Calculations with PET-OMat-S in UPET 0.3.1 yield the volume per atom, longitudinal speed of sound, Debye temperature and elastic constant C12 for 17 crystals of four elements. These values make up the table.

```
crystal,structure,volume per atom (Å³),longitudinal speed of sound (km/s),elastic Debye temperature (K),C12 (GPa)
HfTaWC3,I4mm,11.345,6.1,516.9,222.67
YSc3AlN5,R3m,11.535,8.8,759.9,119.39
K2FeAuH6,P4/mmm,12.437,3.9,337.3,20.64
TiAlCoCu,P4mm,13.137,5.9,430.3,103.67
KBaTa2O6,Fm-3m,13.591,6.4,503.9,90.44
Ba2TaRuO6,P4/mmm,13.771,5.9,461.1,118.51
TaMn6Al3As3,P-6m2,14.006,5.8,480.9,94.99
Ni2PdRu2Si10,R3m,14.679,5.8,301.5,121.68
CaCoNiSi2,I-4m2,15.139,6.2,473.9,45.16
FeRhBiAs,P3m1,18.711,3.3,217.5,43.86
ZnCdSeS,P3m1,24.878,4.1,237.2,38.99
CoCu2SiTe4,I-42m,26.309,3.6,198.0,42.32
BaCaLi2Sb2,P-3m1,28.216,4.0,265.2,14.39
Al2Ga2Sb3As,R3m,28.404,4.4,277.3,30.07
Ga3InBSb5,R3m,28.833,3.8,230.4,30.06
LaZnAuBi2,P3m1,30.708,2.7,147.0,31.99
BaHfBiSb,R3m,33.527,3.1,178.5,22.30
```

Crystals with a larger volume per atom tend to have a lower Debye temperature. One exception is TaMn6Al3As3. Its volume per atom of 14.006 Å³ exceeds the 12.437 Å³ of K2FeAuH6, but its Debye temperature (480.9 K) is higher than that of K2FeAuH6 (337.3 K). The tendency also fails for Al2Ga2Sb3As and FeRhBiAs. The volume per atom is larger for Al2Ga2Sb3As (28.404 Å³) than for FeRhBiAs (18.711 Å³). The Debye temperature, by contrast, is higher for Al2Ga2Sb3As (277.3 K) than for FeRhBiAs (217.5 K). Among these crystals, BaHfBiSb reaches the largest volume per atom. The crystal with the smallest volume per atom is HfTaWC3.